Density of states near the Fermi level and mean nearest-neighbour distance of 17 crystals that contain platinum, from r2SCAN calculations in the unnamed code. Mean atomic mass follows from the formula, not from the calculations.

```json
[
  {"crystal": "YPt6B2", "structure": "P6/mmm", "mean atomic mass (u)": 142.3, "DOS within 0.2 eV of the Fermi level (states/eV per atom)": 0.271, "mean nearest-neighbour distance (Å)": 2.2371},
  {"crystal": "NiPtGe", "structure": "P4/nmm", "mean atomic mass (u)": 108.8, "DOS within 0.2 eV of the Fermi level (states/eV per atom)": 0.147, "mean nearest-neighbour distance (Å)": 2.3907},
  {"crystal": "Pd5PtSi3", "structure": "Amm2", "mean atomic mass (u)": 90.2, "DOS within 0.2 eV of the Fermi level (states/eV per atom)": 0.196, "mean nearest-neighbour distance (Å)": 2.4497},
  {"crystal": "Pt2SiGe", "structure": "P4mm", "mean atomic mass (u)": 122.7, "DOS within 0.2 eV of the Fermi level (states/eV per atom)": 0.144, "mean nearest-neighbour distance (Å)": 2.4764},
  {"crystal": "PtSiGe", "structure": "half-Heusler", "mean atomic mass (u)": 98.6, "DOS within 0.2 eV of the Fermi level (states/eV per atom)": 0.369, "mean nearest-neighbour distance (Å)": 2.5430},
  {"crystal": "TiNi2Pt", "structure": "Heusler", "mean atomic mass (u)": 90.1, "DOS within 0.2 eV of the Fermi level (states/eV per atom)": 0.699, "mean nearest-neighbour distance (Å)": 2.5543},
  {"crystal": "AlCuPt2", "structure": "P3m1", "mean atomic mass (u)": 120.2, "DOS within 0.2 eV of the Fermi level (states/eV per atom)": 0.342, "mean nearest-neighbour distance (Å)": 2.5609},
  {"crystal": "InPt5As", "structure": "P4/mmm", "mean atomic mass (u)": 166.4, "DOS within 0.2 eV of the Fermi level (states/eV per atom)": 0.159, "mean nearest-neighbour distance (Å)": 2.6144},
  {"crystal": "YInPt2P", "structure": "P4/nmm", "mean atomic mass (u)": 125.0, "DOS within 0.2 eV of the Fermi level (states/eV per atom)": 0.638, "mean nearest-neighbour distance (Å)": 2.6432},
  {"crystal": "NiAu2Pt", "structure": "P-6m2", "mean atomic mass (u)": 161.9, "DOS within 0.2 eV of the Fermi level (states/eV per atom)": 0.707, "mean nearest-neighbour distance (Å)": 2.7061},
  {"crystal": "FePdPt2", "structure": "P4/mmm", "mean atomic mass (u)": 138.1, "DOS within 0.2 eV of the Fermi level (states/eV per atom)": 0.660, "mean nearest-neighbour distance (Å)": 2.7400},
  {"crystal": "AgPt2", "structure": "I4/mmm", "mean atomic mass (u)": 166.0, "DOS within 0.2 eV of the Fermi level (states/eV per atom)": 1.105, "mean nearest-neighbour distance (Å)": 2.7594},
  {"crystal": "AgPt", "structure": "P4/nmm", "mean atomic mass (u)": 151.5, "DOS within 0.2 eV of the Fermi level (states/eV per atom)": 0.773, "mean nearest-neighbour distance (Å)": 2.7926},
  {"crystal": "AgPt3", "structure": "I4/mmm", "mean atomic mass (u)": 173.3, "DOS within 0.2 eV of the Fermi level (states/eV per atom)": 1.241, "mean nearest-neighbour distance (Å)": 2.8037},
  {"crystal": "InPt3", "structure": "Cu3Au type", "mean atomic mass (u)": 175.0, "DOS within 0.2 eV of the Fermi level (states/eV per atom)": 0.716, "mean nearest-neighbour distance (Å)": 2.8383},
  {"crystal": "SrPtSb", "structure": "P-6m2", "mean atomic mass (u)": 134.8, "DOS within 0.2 eV of the Fermi level (states/eV per atom)": 0.467, "mean nearest-neighbour distance (Å)": 2.8978},
  {"crystal": "Sr2AgPt", "structure": "R3m", "mean atomic mass (u)": 119.5, "DOS within 0.2 eV of the Fermi level (states/eV per atom)": 0.638, "mean nearest-neighbour distance (Å)": 2.9620}
]
```

- Sr2AgPt has the largest mean nearest-neighbour distance (2.9620 Å), and YPt6B2 has the smallest mean nearest-neighbour distance (2.2371 Å).
- Where density of states near the Fermi level is higher, mean nearest-neighbour distance is mostly larger as well.
- NiAu2Pt and SrPtSb go against this. NiAu2Pt has the higher density of states near the Fermi level (0.707 states/eV per atom against 0.467 states/eV per atom) but a smaller mean nearest-neighbour distance (2.7061 Å against 2.8978 Å).